This memo covers 6 crystals of space group Cmmm that contain gallium. For each one the table gives the formation energy, mean nearest-neighbour distance, Fermi velocity and density, calculated with PBE in VASP 6.6.1.

| crystal | formation energy (eV/atom) | mean nearest-neighbour distance (Å) | mean Fermi velocity (×10⁵ m/s) | density (g/cm³) |
|---|---|---|---|---|
| V3Ga | −0.085 | 2.603 | 2.832 | 6.667 |
| TaGa | −0.124 | 2.775 | 5.507 | 12.418 |
| Ta2AlGa | −0.165 | 2.832 | 5.540 | 11.389 |
| Hf2AlGa | −0.364 | 2.959 | 4.457 | 10.114 |
| Ti2AlGa | −0.438 | 2.806 | 3.209 | 5.006 |
| Sc2AlGa | −0.509 | 2.952 | 3.152 | 4.034 |

I find the largest mean nearest-neighbour distance for Hf2AlGa, 2.959 Å, and the smallest mean nearest-neighbour distance for V3Ga, 2.603 Å. Mean nearest-neighbour distance and formation energy broadly move in opposite directions. Most crystals with a larger mean nearest-neighbour distance have a lower formation energy. One exception is Ta2AlGa: its mean nearest-neighbour distance is larger than that of Ti2AlGa (2.832 Å against 2.806 Å), yet its formation energy is higher (−0.165 eV/atom against −0.438 eV/atom).